For 10 crystals that contain silicon, formation energy, mean nearest-neighbour distance and density were calculated with PBE using VASP 6.6.1 and are tabulated below. The mean atomic mass requires no calculation, only the formula.

| crystal | structure | formation energy (eV/atom) | mean atomic mass (u) | mean nearest-neighbour distance (Å) | density (g/cm³) |
|---|---|---|---|---|---|
| TaW3Si6Ge2 | C2/m | -0.238 | 87 | 2.65 | 10.075 |
| Hf3Mo3Si2C4 | P-3m1 | -0.511 | 77 | 2.27 | 9.761 |
| ScAuSi | P-62m | -0.763 | 90 | 2.64 | 8.483 |
| VMoSi2Ge2 | F222 | -0.227 | 58 | 2.53 | 6.749 |
| HfTi2NbSi4 | Pmmm | -0.452 | 60 | 2.61 | 6.318 |
| Cr2MoSi6 | C222 | -0.373 | 41 | 2.48 | 5.439 |
| Si9Sn7 | P3m1 | 0.195 | 68 | 2.55 | 4.273 |
| Ti3SiO8 | Cmmm | -2.893 | 25 | 1.87 | 4.149 |
| SiGeSnO6 | P1 | -1.908 | 35 | 1.71 | 3.823 |
| Si3Ge2 | R3m | 0.022 | 46 | 2.40 | 3.529 |

Where the density is higher, the mean atomic mass is mostly higher as well. Compared with Si9Sn7, VMoSi2Ge2 has the higher density (6.749 g/cm³ against 4.273 g/cm³), yet its mean atomic mass of 58 u is lower than the 68 u of Si9Sn7.

The volume per atom of Si9Sn7 is 26.321 Å³, against 14.284 Å³ for VMoSi2Ge2. This is why Si9Sn7 is less dense than VMoSi2Ge2 despite its heavier atoms. At 10.075 g/cm³, the density of TaW3Si6Ge2 is the highest density in the table. At 3.529 g/cm³, that of Si3Ge2 is the lowest density.